Covered here: 10 crystals that contain cadmium, each with its band gap, density and volume per atom as calculated by PBE+D4 in VASP 6.6.1.

| crystal | structure | band gap (eV) | density (g/cm³) | volume per atom (Å³) |
|---|---|---|---|---|
| CdO | zinc blende | 0.000 | 6.39 | 16.7 |
| Mg3Cd3Sb4 | P-42m | 0.000 | 5.05 | 29.5 |
| CdO | P4_2/mnm | 0.000 | 6.13 | 17.4 |
| CdO | rock salt | 0.000 | 8.00 | 13.3 |
| Cd2TeSe | P-4m2 | 0.489 | 5.68 | 31.5 |
| CdTe | zinc blende | 0.721 | 5.76 | 34.6 |
| ZnCdSe2 | P-4m2 | 0.795 | 5.45 | 25.6 |
| CdS | zinc blende | 1.119 | 4.77 | 25.1 |
| CdS | wurtzite | 1.191 | 4.77 | 25.2 |
| CaCdI4 | P2/m | 2.268 | 4.90 | 37.3 |

The 3 crystals that contain oxygen have a mean density of 6.84 g/cm³, the others one of 5.20 g/cm³. Crystals with a higher density mostly have a smaller band gap, though there are exceptions. For CdTe (density 5.76 g/cm³, band gap 0.721 eV) and Mg3Cd3Sb4 (density 5.05 g/cm³, band gap 0.000 eV), the tendency fails: the higher density belongs to CdTe, yet its band gap is larger.